We calculated the Sommerfeld coefficient and quasiparticle mass enhancement of 9 crystals of three elements with PBEsol+DMFT, using w2dynamics, and collected the results in this table. Before these calculations, all structures had been relaxed with PBEsol. DMFT describes the paramagnet at 600 K. The mean atomic mass isn't a calculated result. It follows directly from the formula.

```
crystal            Sommerfeld coefficient γ (mJ/(K²·mol of atoms))  mass enhancement  mean atomic mass (u)
AlGaFe3 (R-3m)                                                11.6               3.0                  52.8
Fe4Se3S3 (R32)                                                 4.0               1.5                  55.6
Nb2AlN (R-3m)                                                  1.7               1.1                  56.7
MnCrGe (P6_3/mmc)                                              6.3               2.1                  59.9
Ti3Co4Ag (C2/m)                                                2.6               1.4                  60.9
FeNiAs (P-62m)                                                13.4               3.1                  63.2
Co2NiAg (P4/mmm)                                              34.3               4.8                  71.1
HfTiRu3 (P4mm)                                                 3.1               1.2                 105.9
Fe3GePb2 (P-6m2)                                              30.5               3.5                 109.1
```

The quasiparticle mass enhancement and the Sommerfeld coefficient mostly move together, so a larger quasiparticle mass enhancement usually means a larger Sommerfeld coefficient. Ti3Co4Ag doesn't follow this tendency: its quasiparticle mass enhancement is larger than that of HfTiRu3 (1.4 against 1.2), yet its Sommerfeld coefficient is smaller (2.6 mJ/(K²·mol of atoms) against 3.1 mJ/(K²·mol of atoms)). The largest Sommerfeld coefficient in the table belongs to Co2NiAg, at 34.3 mJ/(K²·mol of atoms), and the smallest Sommerfeld coefficient belongs to Nb2AlN, at 1.7 mJ/(K²·mol of atoms).